We use MACE 0.3.16 to calculate, with MACE-MPA-0, the minimum optical phonon frequency, mean nearest-neighbour distance and maximum zone-centre phonon frequency without LO shift of 8 crystals of space group Pmm2. The table collects the results. Unlike the other columns, the mean atomic mass is not a calculated result but follows from the formula.

```
crystal,min. optical phonon at Γ (cm⁻¹),mean nearest-neighbour distance (Å),mean atomic mass (u),"max. phonon at Γ, no LO shift (cm⁻¹)"
Mg3Zn2Cd3O8,-119.05,2.1491,42,530
TiCo2RuSi8,81.88,2.3254,41,443
CdCuSeS,60.62,2.3903,72,258
FeCoNiPt,103.03,2.4918,92,211
Zn4Te2SeS,50.93,2.4936,78,260
HfTa3Si4,-68.64,2.6140,104,344
Cu12Sn3Sb,47.77,2.6344,78,190
Co3Ag3Sn2,54.06,2.6520,92,196
```

Co3Ag3Sn2 has the largest mean nearest-neighbour distance in the table, 2.6520 Å, and Mg3Zn2Cd3O8 has the smallest mean nearest-neighbour distance, 2.1491 Å. On the whole, the crystals with the larger mean nearest-neighbour distance have the lower maximum zone-centre phonon frequency without LO shift. Compare HfTa3Si4 and CdCuSeS. The mean nearest-neighbour distance of HfTa3Si4 is larger, 2.6140 Å against 2.3903 Å, but its maximum zone-centre phonon frequency without LO shift is higher: 344 cm⁻¹ against 258 cm⁻¹.

When the table shows a frequency below zero, it reports an imaginary mode. That mode signals that the structure is not stable as it stands. Whether all of these crystals can be made remains open, since calculations of this kind do not settle it. Some exist only on paper.